# Crystals that contain oxygen: band gap, density and volume per atom

Calculations with r2SCAN, run in the unnamed plane-wave code, provide the band gap, density and volume per atom of the 15 crystals that contain oxygen listed below.

```
crystal      structure  band gap (eV)  density (g/cm³)  volume per atom (Å³)
Sc3ZnGaCdO8        R3m           3.28            5.019                 12.06
BaSrZrTiO6    P4_2/mmc           2.85            5.707                 13.38
Mg2CdO3          P-3m1           2.73            5.486                 10.55
ScZnInO4           R3m           2.32            5.443                 12.60
Ba4P2O            Cmce           1.28            4.663                 31.91
Zn7CdO8           Amm2           0.89            5.906                 12.27
Sb2O3            P-3m1           0.65            6.857                 14.12
BaTiS2O         P4/mmm           0.55            4.576                 19.26
Nb2VWO8           Cmm2           0.00            6.766                 11.22
TiRuO4            Cmmm           0.00            5.570                 10.58
CdHgO2            P3m1           0.00            8.465                 16.92
NbO              Pm-3m           0.00            7.229                 12.51
Ga2CuO4         spinel           0.00            6.155                 10.29
TiAlBi2O6       P4/mmm           0.00            8.527                 11.47
CrWAsO          P4/nmm           0.00            7.796                 17.40
```

- For Mg2CdO3 the density is 5.486 g/cm³ and for TiRuO4 it is 5.570 g/cm³, nearly the same value, but the band gap is 2.73 eV for the former and 0.00 eV for the latter.
- A higher density is usually accompanied by a smaller band gap in this table.
- Not every crystal fits. BaSrZrTiO6 has a higher density than BaTiS2O (5.707 g/cm³ against 4.576 g/cm³), but a larger band gap (2.85 eV against 0.55 eV).
- Averaged over the 3 crystals that contain zinc, the band gap is 2.16 eV. For the remaining crystals the average is 0.67 eV.